# Formation energy, density and mean nearest-neighbour distance of crystals that contain aluminium

Using SIESTA at the vdW-DF-cx level, the formation energy, density and mean nearest-neighbour distance were computed for 9 crystals that contain aluminium, and the table below reports them.

| crystal | structure | formation energy (eV/atom) | density (g/cm³) | mean nearest-neighbour distance (Å) |
|---|---|---|---|---|
| AlGaO3 | Cm | −2.5559 | 4.74 | 1.84 |
| AlGaCu2O4 | P-3m1 | −1.8017 | 5.63 | 1.89 |
| GaAl3N4 | P3m1 | −1.4663 | 3.94 | 1.91 |
| Al3PN2 | P3m1 | −1.0030 | 2.88 | 1.98 |
| Al3Ni2 | P4/mmm | −0.5114 | 5.09 | 2.52 |
| NbAl3 | I4/mmm | −0.4098 | 4.55 | 2.72 |
| HfAl3 | I4/mmm | −0.3934 | 6.28 | 2.78 |
| Al3Ni2Cu3 | C2/m | −0.2835 | 6.60 | 2.41 |
| Al3In3Ni2 | P2/m | 0.0498 | 6.36 | 2.63 |

Looking at the formation energy column, Al3In3Ni2 stands at the top with 0.0498 eV/atom, whereas AlGaO3, at −2.5559 eV/atom, has the lowest formation energy of the table. The two properties tend to move together: where the mean nearest-neighbour distance is larger, the formation energy is usually higher too. Not every pair fits the tendency. The mean nearest-neighbour distance of NbAl3 (2.72 Å) is larger than that of Al3Ni2Cu3 (2.41 Å), but the formation energy of NbAl3, −0.4098 eV/atom, is lower than the −0.2835 eV/atom found for Al3Ni2Cu3. Averaged over the 3 crystals that contain gallium, the formation energy is −1.9413 eV/atom. For the rest of the table the mean is −0.4252 eV/atom.